We calculated the electron affinity and ionisation energy of 10 sheets that contain tellurium with optB86b-vdW in VASP and give the results in the table. The crystal structures were relaxed beforehand with PBE+D3(BJ), a different method from the one used for these values.

\begin{tabular}{lrrr}
\hline
crystal & form & electron affinity (eV) & ionisation energy (eV) \\
\hline
W2TeSe3 & 2 layers & 3.62 & 4.62 \\
InTe & parallel, Te over Te & 4.15 & 5.34 \\
Sb2Te3 & 2 layers & 4.22 & 4.75 \\
BiSbTe3 & single layer & 4.38 & 5.21 \\
GaTe & 4 layers & 4.43 & 4.76 \\
Bi2Te3 & single layer & 4.46 & 5.52 \\
Ga2TeSe & 2 layers & 4.51 & 5.51 \\
BiSbTe2Se & 2 layers & 4.63 & 5.04 \\
BiSbTeSe2 & 3 layers & 4.95 & 5.42 \\
MoTeS & 2 layers & 5.14 & 6.05 \\
\hline
\end{tabular}

Of the crystals in the table, MoTeS has the highest ionisation energy, 6.05 eV, and W2TeSe3 the lowest, 4.62 eV. The electron affinity and the ionisation energy tend to go together. A larger electron affinity usually comes with a higher ionisation energy. One case against the tendency: GaTe has an electron affinity of 4.43 eV and InTe one of 4.15 eV, but the ionisation energy of GaTe (4.76 eV) is lower than that of InTe (5.34 eV).